# Calculated values of minimum direct gap and refractive index across crystals of space group P6_3/mmc

Using Quantum ESPRESSO at the PBEsol level, we calculated the minimum direct gap and refractive index of 12 crystals of space group P6_3/mmc. The results are tabulated below.

| crystal | minimum direct gap (eV) | long-wavelength refractive index |
|---|---|---|
| ZnMoN2 | 1.55 | 3.76 |
| LiBC | 1.35 | 3.46 |
| AgBiO2 | 1.59 | 2.58 |
| LaSeF | 1.57 | 2.56 |
| YAuO2 | 2.61 | 2.39 |
| AlN | 3.34 | 2.17 |
| BaS | 2.48 | 1.99 |
| LiO | 2.15 | 1.78 |
| CsCaBr3 | 4.11 | 1.75 |
| NaO | 1.79 | 1.65 |
| KO | 2.28 | 1.63 |
| RbBr | 4.11 | 1.48 |

No monotonic trend in the minimum direct gap is seen when a single element is taken down its group: LiO 2.15 eV, NaO 1.79 eV, KO 2.28 eV. As a rule, though not in every case, the refractive index is lower where the minimum direct gap is larger. For YAuO2 and NaO the pattern is reversed: YAuO2 has the larger minimum direct gap (2.61 eV vs 1.79 eV) but the higher refractive index (2.39 vs 1.65). A near-identical minimum direct gap, 1.55 eV for ZnMoN2 and 1.57 eV for LaSeF, does not bring a similar refractive index. The values are 3.76 and 2.56.